Longitudinal speed of sound, Debye temperature, Young's modulus and mean nearest-neighbour distance of crystals of space group C2/m: calculated values

The longitudinal speed of sound, Debye temperature, Young's modulus and mean nearest-neighbour distance of 9 crystals of space group C2/m were obtained from PET-OMAD-S calculations performed with UPET and are collected in the table.

| crystal | longitudinal speed of sound (km/s) | elastic Debye temperature (K) | Young's modulus (GPa) | mean nearest-neighbour distance (Å) |
|---|---|---|---|---|
| Zr6C5 | 7.101 | 600.9 | 302 | 2.2494 |
| NaLi2Y3S6 | 5.008 | 354.9 | 72 | 2.7023 |
| TiNb2Al9 | 7.324 | 597.3 | 207 | 2.6958 |
| Na2MgSnSe4 | 3.913 | 263.3 | 58 | 2.7551 |
| Pb4Te2SeS | 3.125 | 186.7 | 64 | 3.0488 |
| Li4AlAgSn2 | 3.635 | 248.1 | 45 | 2.7537 |
| Ta4Nb2N3 | 5.550 | 418.3 | 306 | 2.1375 |
| Pb2SeS | 3.180 | 189.4 | 61 | 2.9782 |
| MgSn2Pb3Te6 | 3.200 | 186.2 | 58 | 3.0927 |

Of all entries, MgSn2Pb3Te6 has the largest mean nearest-neighbour distance and Ta4Nb2N3 the smallest, with 3.0927 Å and 2.1375 Å respectively. A higher Debye temperature is, in most cases, accompanied by a smaller mean nearest-neighbour distance. Zr6C5 goes against this: its Debye temperature is higher than that of Ta4Nb2N3 (600.9 K against 418.3 K), yet its mean nearest-neighbour distance is larger (2.2494 Å against 2.1375 Å).